# Density, formation energy and density of states near the Fermi level of crystals of space group Pmm2

The table lists density, formation energy and density of states near the Fermi level for 9 crystals of space group Pmm2, all calculated at the PBE level with VASP 6.6.1.

```
crystal,density (g/cm³),formation energy (eV/atom),DOS within 0.2 eV of the Fermi level (states/eV per atom)
ZnSnSbP,5.0,-0.072,0.091
ZnPbSbP,6.0,0.062,0.177
ZnGeSbP,4.9,-0.039,0.178
Cu6GeSn,8.6,0.010,0.272
CuAuSnBi,10.6,-0.023,0.412
Ta3VSi4,9.5,-0.282,0.419
ZrVCu6,8.0,0.008,0.577
Hf2TiVSi4,7.4,-0.392,0.646
FeNi2Pt,12.2,-0.147,0.842
```

The density of states near the Fermi level mostly follows the density: the higher the one, the higher the other, with some exceptions. CuAuSnBi and Hf2TiVSi4 go against this: CuAuSnBi has the higher density (10.6 g/cm³ against 7.4 g/cm³), yet its density of states near the Fermi level is lower, 0.412 states/eV per atom against 0.646 states/eV per atom. Averaged over the 3 crystals that contain zinc, the density of states near the Fermi level is 0.149 states/eV per atom, against 0.528 states/eV per atom for the rest. No steady trend in density of states near the Fermi level appears down the group in ZnGeSbP 0.178 states/eV per atom, ZnSnSbP 0.091 states/eV per atom, ZnPbSbP 0.177 states/eV per atom.